Table of maximum shift of a host atom, outward shift of the neighbours and defect formation energy for tin vacancies

Here you find calculated maximum shift of a host atom, outward shift of the neighbours and defect formation energy for 8 tin vacancies. The method is PET-OMat-S, and the program is UPET.

| crystal | crystal structure | defect | max. shift of a host atom (Å) | mean outward shift of neighbours (Å) | defect formation energy (eV) |
|---|---|---|---|---|---|
| Al3Ni4Sn | Im-3m | Sn vacancy, cell of 31 atoms | 0.079 | -0.078 | 0.970 |
| Sn3N4 | Fd-3m | Sn vacancy (4-fold site), cell of 27 atoms | 0.156 | 0.156 | 7.377 |
| AuSn | Cmcm | Sn vacancy, −1.5% biaxial strain in the (11-20) plane, cell of 31 atoms | 0.169 | 0.022 | 0.836 |
| SnC | wurtzite | Sn vacancy, cell of 35 atoms | 0.186 | 0.169 | 6.115 |
| Si2GeSnC2 | P3m1 | Sn vacancy, cell of 23 atoms | 0.220 | 0.116 | 3.546 |
| Zn2GeSnO6 | R3 | Sn vacancy, cell of 39 atoms | 0.487 | 0.139 | 8.654 |
| SiGe6Sn5 | P31m | Sn vacancy (site 1 of 2), cell of 35 atoms | 0.520 | -0.437 | 2.304 |
| Si5Ge4Sn3C4 | P3m1 | Sn vacancy (next to 3 C), cell of 47 atoms | 2.575 | -0.169 | 1.032 |

As a rule, a larger outward shift of the neighbours comes with a higher defect formation energy. There may be exceptions. The trend is not strict. For the Sn vacancy in AuSn the outward shift of the neighbours is 0.022 Å, for the Sn vacancy in SiGe6Sn5 it is -0.437 Å. So the Sn vacancy in AuSn has the larger outward shift of the neighbours. But the defect formation energy of the Sn vacancy in AuSn (0.836 eV) is lower than that of the Sn vacancy in SiGe6Sn5 (2.304 eV). Take the 3 crystals that contain silicon. On average, their outward shift of the neighbours is -0.163 Å. The other crystals average 0.082 Å. Each defect is neutral. Its energy counts atoms that are exchanged with the pure elements.